**Fermi velocity and density of states near the Fermi level of crystals that contain oxygen**

The Fermi velocity and density of states near the Fermi level given here for 14 crystals that contain oxygen were obtained by calculation, with LDA as the method and GPAW as the code. The structures used here were relaxed beforehand with PBEsol, a separate method from the one used for the properties. No calculation is needed for the mean atomic mass, since it follows from the formula alone.

| crystal | mean atomic mass (u) | mean Fermi velocity (×10⁵ m/s) | DOS within 0.2 eV of the Fermi level (states/eV per atom) |
|---|---|---|---|
| Nb2CO (R-3m) | 53.5 | 7.2 | 0.3 |
| CdAgO2 (R-3m) | 63.1 | 3.7 | 0.8 |
| ZnFeO2 (P4/mmm) | 38.3 | 3.7 | 0.5 |
| AgO (P4_2/mmc) | 61.9 | 3.6 | 0.4 |
| KVTeO (Pmm2) | 58.4 | 3.5 | 0.4 |
| CdFeO2 (P4/mmm) | 50.1 | 3.5 | 0.6 |
| Ni2SeO (R-3m) | 53.1 | 3.1 | 0.8 |
| YAuSeO (R3m) | 95.2 | 2.6 | 0.2 |
| KVSeO (Pmm2) | 46.3 | 2.4 | 0.5 |
| CuO (wurtzite) | 39.8 | 2.3 | 1.1 |
| Fe2SeO (R-3m) | 51.7 | 2.3 | 0.9 |
| NaCdO2 (P4/mmm) | 41.8 | 2.0 | 1.0 |
| NaCdO2 (R-3m) | 41.8 | 1.2 | 1.4 |
| NaCaO2 (P4/mmm) | 23.8 | 1.0 | 1.6 |

Looking at the density of states near the Fermi level column, NaCaO2 stands at the top with 1.6 states/eV per atom, whereas YAuSeO, at 0.2 states/eV per atom, has the lowest density of states near the Fermi level of the table. Comparing the columns shows that a lower density of states near the Fermi level mostly accompanies a higher Fermi velocity, even if the pattern has exceptions.

A counterexample appears with CdAgO2 and YAuSeO: with 3.7 ×10⁵ m/s against 2.6 ×10⁵ m/s, CdAgO2 has the higher Fermi velocity, and still its density of states near the Fermi level is higher, at 0.8 states/eV per atom compared with 0.2 states/eV per atom. For the 3 entries that contain sodium, the density of states near the Fermi level averages 1.3 states/eV per atom, compared with 0.6 states/eV per atom for all other entries.